**Calculated maximum zone-centre phonon frequency without LO shift, shear modulus and bulk modulus of crystals that contain molybdenum**

Below are the maximum zone-centre phonon frequency without LO shift, shear modulus and bulk modulus of 12 crystals that contain molybdenum. All values were calculated with PET-OMat-S in UPET.

| crystal | structure | max. phonon at Γ, no LO shift (cm⁻¹) | shear modulus (GPa) | bulk modulus (GPa) |
|---|---|---|---|---|
| WMo6C7 | Cm | 651.0 | 233 | 350 |
| Ta3CrMo2N6 | C2/m | 620.6 | 186 | 324 |
| TiNb2MoN4 | P2/m | 592.7 | 168 | 292 |
| IrRuWMo | Pmmm | 192.1 | 144 | 304 |
| MoSiN2 | P3m1 | 947.8 | 123 | 238 |
| Ti3CrMoN5 | I4mm | 629.4 | 105 | 267 |
| Nb3W4Mo | Cmm2 | 231.7 | 84 | 232 |
| TiTaW5Mo | R3m | 273.0 | 84 | 249 |
| NbMo2 | P4/mmm | 251.8 | 81 | 225 |
| ZrIrMo2Si4 | Pm | 448.8 | 73 | 184 |
| TaMoN | R3m | 587.7 | 72 | 254 |
| Ti2VMoSi4 | Pmm2 | 422.1 | 65 | 155 |

At the top of the range in shear modulus stood WMo6C7 with 233 GPa, and at the bottom Ti2VMoSi4 with 65 GPa. Where the shear modulus was higher, the bulk modulus was usually higher too. This did not hold for Nb3W4Mo and TaMoN. Nb3W4Mo had a higher shear modulus (84 GPa, against 72 GPa for TaMoN), and yet its bulk modulus was lower: 232 GPa against 254 GPa.